Here are density of states near the Fermi level and outward shift of the neighbours for 13 point defects in crystals that contain gallium. None of these are measured. They were calculated with PBEsol in GPAW.

| crystal | crystal structure | defect | DOS within 0.4 eV of the Fermi level (states/eV per atom) | mean outward shift of neighbours (Å) |
|---|---|---|---|---|
| SrAl2Ga2 | Imm2 | Sr-on-Al antisite (5-fold site), cell of 25 atoms | 0.264 | 0.4 |
| GaTe | rock salt | Te-on-Ga antisite, cell of 32 atoms | 0.385 | 0.1 |
| MnGa2Co | I4/mmm | Mn-on-Co antisite, cell of 32 atoms | 0.693 | 0.0 |
| MnGaCo2 | Heusler | Mn vacancy, cell of 31 atoms | 0.920 | 0.0 |
| Li2Ga2SiGe | P-4m2 | Ga-on-Si antisite, cell of 24 atoms | 0.107 | 0.0 |
| SrGa2 | P6/mmm | Sr vacancy, cell of 23 atoms | 0.536 | 0.0 |
| ZrAl2Ga | I4/mmm | Al vacancy, cell of 35 atoms | 0.408 | 0.0 |
| LuGa3 | Cu3Au type | Ga-on-Lu antisite, cell of 32 atoms | 0.345 | 0.0 |
| NbVGa6 | C2/m | Ga vacancy (next to 8 Ga, 2 Nb and 2 V), cell of 23 atoms | 0.385 | -0.1 |
| Ti2GaAs3 | P-6m2 | Ti-on-Ga antisite, cell of 24 atoms | 0.709 | -0.1 |
| LaLu2Ga4In5 | Pmm2 | In vacancy (site 2 of 5), cell of 23 atoms | 0.449 | -0.1 |
| Ga3InC3 | P-6m2 | Ga-on-In antisite, cell of 28 atoms | 0.235 | -0.2 |
| LiGaTe2 | R3m | Te vacancy (next to 1 Ga and 3 Li), cell of 27 atoms | 0.059 | -0.4 |

Is outward shift of the neighbours related to density of states near the Fermi level in this table? Not in any clear way. The Mn vacancy in MnGaCo2 has the highest density of states near the Fermi level, at 0.920 states/eV per atom. The Te vacancy in LiGaTe2 has the lowest, at 0.059 states/eV per atom.